# Table of volume per atom and density for crystals of two elements

The table lists volume per atom and density for 13 crystals of two elements, calculated at the LDA level with GPAW 26.7.0. The mean atomic mass needs no calculation of the crystal and is derived from the formula alone.

| crystal | structure | volume per atom (Å³) | mean atomic mass (u) | density (g/cm³) |
|---|---|---|---|---|
| ScPd3 | Cu3Au type | 14.9 | 91.1 | 10.18 |
| AuSi4 | Ccce | 15.8 | 61.9 | 6.49 |
| Si5Ge3 | P-4m2 | 20.6 | 44.8 | 3.61 |
| Hg2H | CdI2 type | 16.4 | 134.1 | 13.60 |
| AuPd | P4/mmm | 15.5 | 151.7 | 16.28 |
| SrAl4 | I4/mmm | 21.2 | 39.1 | 3.06 |
| NbO2 | I4_1/amd | 11.2 | 41.6 | 6.15 |
| AsI3 | P-31m | 34.6 | 113.9 | 5.46 |
| AuSn | NiAs type | 22.0 | 157.8 | 11.93 |
| Mo2N | R-3m | 11.5 | 68.6 | 9.92 |
| Sn3Pb | Cu3Au type | 26.5 | 140.8 | 8.81 |
| PtS2 | CdI2 type | 16.5 | 86.4 | 8.71 |
| SiSn | zinc blende | 26.2 | 73.4 | 4.64 |

AuPd has the highest density in the table (16.28 g/cm³), and SrAl4 has the lowest density (3.06 g/cm³). The mean atomic mass tends to follow the density: a higher density usually comes with a higher mean atomic mass. The tendency does not hold for Mo2N and AsI3. With a higher density (9.92 g/cm³ against 5.46 g/cm³), Mo2N still has a lower mean atomic mass (68.6 u against 113.9 u). AsI3 has heavier atoms than Mo2N, yet it is less dense. Its volume per atom of 34.6 Å³, against 11.5 Å³ for Mo2N, explains this, because density is mean atomic mass divided by volume per atom. The comparison of ScPd3 with Sn3Pb gives one more exception. Although ScPd3 has the higher density of the two, 10.18 g/cm³ against 8.81 g/cm³, its mean atomic mass of 91.1 u is lower than the 140.8 u found for Sn3Pb. Density equals mean atomic mass over volume per atom. The atoms of Sn3Pb are heavier than those of ScPd3, but they occupy more room (26.5 Å³ against 14.9 Å³), so Sn3Pb is the less dense crystal. The density barely separates Sn3Pb (8.81 g/cm³) from PtS2 (8.71 g/cm³). The mean atomic mass does: 140.8 u against 86.4 u. For the 3 crystals that contain silicon, the mean density comes to 4.91 g/cm³, while the other crystals give 9.41 g/cm³.

With LDA, calculated volumes tend to be slightly too small. The densities are correspondingly slightly too high.